## Surface energy, work function and mean nearest-neighbour distance of films that contain nickel

Calculated values, PW91 in SIESTA: surface energy, work function and mean nearest-neighbour distance for 10 films that contain nickel, one row per crystal.

```
crystal         crystal structure    film  surface energy (J/m²)  work function (eV)  mean nearest-neighbour distance (Å)
Li2NiAuO4(100)              I-4m2  10.8 Å                   0.34                 5.0                                 1.99
NiSi(001)                   P2_13   6.7 Å                   0.99                 4.5                                 2.33
NiIrGe2(010)               P2_1/m   5.4 Å                   1.64                 4.5                                 2.42
Al3Ni2(0001)                P-3m1   9.8 Å                   1.76                 3.9                                 2.44
Ni3Mo(100)                   Pmmn   8.5 Å                   2.43                 4.8                                 2.48
Co2NiIr(110)                 Pmmm   6.3 Å                   2.34                 4.9                                 2.49
NiCu2(001)                 I4/mmm  10.6 Å                   1.85                 4.5                                 2.50
Ni2CuIr(110)                 Pmmm   6.3 Å                   2.24                 5.0                                 2.52
ZrNi(110)                    Cmcm   6.3 Å                   2.15                 2.3                                 2.57
NiW(101)                   P4/mmm  10.8 Å                   2.56                 4.7                                 2.61
```

In these crystals the surface energy and the work function look unrelated.